For 6 crystals that contain hydrogen, the maximum atomic spin moment and band gap given below were calculated with PW91 using FLEUR. A relaxation with PBEsol preceded these calculations and supplied the crystal structures. The mean atomic mass is determined by the formula and is independent of the calculations.

```
crystal          structure  max. spin moment of an atom (μB)  mean atomic mass (u)  band gap (eV)
CsMnH3    cubic perovskite                              4.17                    38            1.4
RbMnH3    cubic perovskite                              4.09                    29            1.3
KMnH3     cubic perovskite                              4.01                    19            1.1
NaMnH3    cubic perovskite                              3.77                    16            0.4
TaMnH                 Amm2                              1.52                    79            0.0
V2SnPbH2              Pmm2                              1.18                    72            0.0
```

In the series NaMnH3 0.4 eV, KMnH3 1.1 eV, RbMnH3 1.3 eV, CsMnH3 1.4 eV, where one element moves down its group of the periodic table, the band gap rises at each step. In most pairs of crystals, the one whose maximum atomic spin moment is larger also has the larger band gap.